Maximum zone-centre phonon frequency without LO shift, shear modulus and elastic constant C11 for a set of crystals of three elements

Listed below are the maximum zone-centre phonon frequency without LO shift, shear modulus and elastic constant C11 of 9 crystals of three elements, as calculated with PET-OMAD-S in UPET 0.3.1.

```
crystal                    max. phonon at Γ, no LO shift (cm⁻¹)  shear modulus (GPa)  C11 (GPa)
AlAgSe2 (I-42d)                                             349                13.85       74.8
CrW3O12 (R-3)                                               993                57.63      117.6
TaNbRh6 (P4/mmm)                                            226               148.58      481.1
YAlRh3 (cubic perovskite)                                   519                40.37      294.9
CdSnP2 (R3m)                                                333                22.47       96.8
AlAgO2 (P6_3/mmc)                                           761                63.07      295.7
KPbSb (P4/nmm)                                              107                 3.81       23.2
Sc3Si2Cl (P-3m1)                                            360                30.56       89.5
Sr2PI (R-3m)                                                217                18.10       59.5
```

The highest shear modulus in the table belongs to TaNbRh6, at 148.58 GPa, and the lowest to KPbSb, at 3.81 GPa. Sorting by elastic constant C11 brings out a trend: the shear modulus is mostly higher where the elastic constant C11 is higher, even if not in every case. For AlAgSe2 and Sr2PI the tendency is reversed: elastic constant C11 74.8 GPa against 59.5 GPa, shear modulus 13.85 GPa against 18.10 GPa, so AlAgSe2 has the higher elastic constant C11 but the lower shear modulus.